Table of bulk modulus and density for crystals with the rock-salt structure

Calculations with PBEsol in ABINIT 10.8.3 gave the bulk modulus and density of 9 crystals with the rock-salt structure. These values are collected in the table.

```
crystal  bulk modulus (GPa)  density (g/cm³)
PbTe                     45             8.31
SnTe                     48             6.58
MgSe                     66             4.24
VC                      327             5.96
VN                      343             6.38
GeSe                     67             5.86
NaH                      24             1.45
HfN                     291            14.06
PbSe                     54             8.36
```

The table shows no clear relation between the bulk modulus and the density. In density, HfN leads the table with 14.06 g/cm³. NaH comes last with 1.45 g/cm³.